I calculated the density and volume per atom of 14 crystals with the rutile structure with PBE, using the unnamed code, and the values are collected in the table below. The mean atomic mass is not something I calculated. It follows directly from the formula.

```
crystal	density (g/cm³)	mean atomic mass (u)	volume per atom (Å³)
HfPt2	13.2	189.55	23.80
Ru2Se	8.7	93.70	17.82
TaSe2	8.0	112.96	23.55
GaSb2	5.9	104.41	29.55
BiS2	5.4	91.03	28.04
CsW2	5.3	166.86	52.49
CdF2	5.2	50.14	16.01
ZrSi2	3.4	49.13	23.84
GaP2	3.1	43.89	23.26
KCd2	2.7	87.97	54.03
Na2Cd	2.4	52.80	37.06
Rb2Si	2.1	66.34	53.66
CsH2	1.6	44.98	45.47
MgH2	1.4	8.77	10.25
```

The density ranges from 1.4 g/cm³ for MgH2 up to 13.2 g/cm³ for HfPt2. I see a general trend: a higher mean atomic mass usually comes with a higher density.

An exception I noticed is CsW2: its mean atomic mass of 166.86 u is above the 93.70 u of Ru2Se, but its density, 5.3 g/cm³, is lower than the 8.7 g/cm³ I get for Ru2Se. I should explain why CsW2 is less dense than Ru2Se when its atoms are heavier. Its volume per atom is 52.49 Å³, compared with 17.82 Å³ for Ru2Se, and that outweighs the extra mass.